Here we look at 12 point defects in crystals that contain barium. For each one, the table gives the substitution energy, maximum gap near the Fermi level and distance to the site's neighbours, calculated with r2SCAN+rVV10 using the unnamed plane-wave code.

| crystal | crystal structure | defect | substitution energy (eV) | max. gap near the Fermi level (eV) | mean distance to neighbours (Å) |
|---|---|---|---|---|---|
| BaBiO3 | R-3 | Sn-doped, cell of 30 atoms | -2.06 | 0.6 | 2.0747 |
| BaCaTi2O6 | Amm2 | Sr-doped, cell of 40 atoms | -0.24 | 2.5 | 2.7819 |
| BaTiO3 | P4mm | Sr-doped, cell of 40 atoms | -0.12 | 2.2 | 2.7886 |
| Ba2MgAs2 | Cmc2_1 | Sr-doped, cell of 30 atoms | -0.07 | 1.2 | 3.2650 |
| BaHfN2 | P4/nmm | Ti-doped, cell of 32 atoms | 0.29 | 1.5 | 2.0583 |
| BaCu2O2 | I4_1/amd | Co-doped, cell of 30 atoms | 0.32 | 1.0 | 1.8064 |
| BaCuSi2P3 | P2_1/m | Pb-doped, cell of 28 atoms | 1.68 | 0.6 | 2.6253 |
| BaSr2Ti3O9 | P-3m1 | Sc-doped, cell of 30 atoms | 1.73 | 2.6 | 2.0608 |
| BaCd2P2 | P-3m1 | Sn-doped, cell of 30 atoms | 1.89 | 0.6 | 2.8194 |
| Ba2In2O5 | Ima2 | Cd-doped, cell of 36 atoms | 2.73 | 1.3 | 2.2685 |
| BaSi2 | Pnma | Fe-doped, cell of 48 atoms | 2.75 | 0.4 | 2.4344 |
| BaSrTi2O6 | R3m | As-doped, cell of 30 atoms | 8.19 | 0.3 | 2.4317 |

Of all the crystals in the table, Sr-doped Ba2MgAs2 has the largest distance to the site's neighbours, 3.2650 Å, and Co-doped BaCu2O2 has the smallest, 1.8064 Å. In this table, the substitution energy and the distance to the site's neighbours are not related in any clear way.

The defect energies are for neutral defects, with atoms exchanged with the pure elements.